We calculated the density of states near the Fermi level and volume per atom of 12 crystals that contain titanium with PBEsol. The calculations used VASP. The table gives the results. The column for mean atomic mass is derived from the formula rather than calculated.

```
crystal     structure  mean atomic mass (u)  DOS within 0.2 eV of the Fermi level (states/eV per atom)  volume per atom (Å³)
TiAl        CsCl type                    37                                                       1.16                15.727
Ti6AuIr          Pm-3                    85                                                       1.22                15.549
TiAl2Rh        P4/mmm                    51                                                       0.72                14.546
Ti3Cu2Mo        P-3m1                    61                                                       1.08                14.387
TiNiGe2        Pmn2_1                    63                                                       0.42                14.313
TiMnGa2          Cmmm                    61                                                       0.65                14.042
TiV2WSi4         Pmm2                    56                                                       0.49                13.642
TiVMnCo          P4mm                    53                                                       0.90                12.011
TiTa4VC4         C2/m                    87                                                       0.25                11.924
TiMoH            Amm2                    48                                                       0.67                11.350
Zr3Ti2N5       I4/mmm                    44                                                       0.39                10.947
Zr2HfTi2N5        R3m                    53                                                       0.36                10.739
```

The volume per atom is largest for TiAl, at 15.727 Å³, and smallest for Zr2HfTi2N5, at 10.739 Å³. A trend links the two properties. When the volume per atom is larger, the density of states near the Fermi level is usually higher as well. Compare TiNiGe2 with TiVMnCo. The volume per atom of TiNiGe2 is larger, at 14.313 Å³ against 12.011 Å³. But its density of states near the Fermi level is lower, at 0.42 states/eV per atom against 0.90 states/eV per atom. Ti3Cu2Mo and TiNiGe2 have nearly the same volume per atom, 14.387 Å³ and 14.313 Å³. Their densities of states near the Fermi level differ clearly: 1.08 states/eV per atom and 0.42 states/eV per atom.